Results for crystals that contain zinc: minimum direct gaps

Below are the calculated minimum direct gaps of 10 crystals that contain zinc. The calculations used PBE+D3(BJ) as implemented in Quantum ESPRESSO. The calculations start from structures that had previously been relaxed with PBE. The mean atomic mass in the table comes from the formula of each crystal rather than from the calculations.

\begin{tabular}{lrrr}
\hline
crystal & structure & mean atomic mass (u) & minimum direct gap (eV) \\
\hline
Zn2SiSnO6 & R3 & 37.35 & 1.8 \\
ZnCd2S3 & I-4m2 & 64.40 & 1.2 \\
CdZnS2 & R3m & 60.48 & 1.2 \\
Mg3Zn4CdTe8 & Pm & 91.73 & 1.2 \\
MgZn3O4 & P3m1 & 35.56 & 1.1 \\
Zn5Te2SeS2 & I-4m2 & 72.52 & 0.9 \\
ZnCdTe2 & Pmc2\_1 & 108.25 & 0.8 \\
ZnCdSe2 & Pmc2\_1 & 83.93 & 0.7 \\
KZn4PO3 & P-6m2 & 42.18 & 0.5 \\
MgZnCd2S4 & Pmmm & 55.34 & 0.4 \\
\hline
\end{tabular}

The mean atomic mass and the minimum direct gap vary largely independently of one another across the table. In minimum direct gap, the table spans from MgZnCd2S4, at 0.4 eV, up to Zn2SiSnO6, at 1.8 eV.

Calculations of this kind do not show whether all of these crystals can be made, and some of them exist only on paper.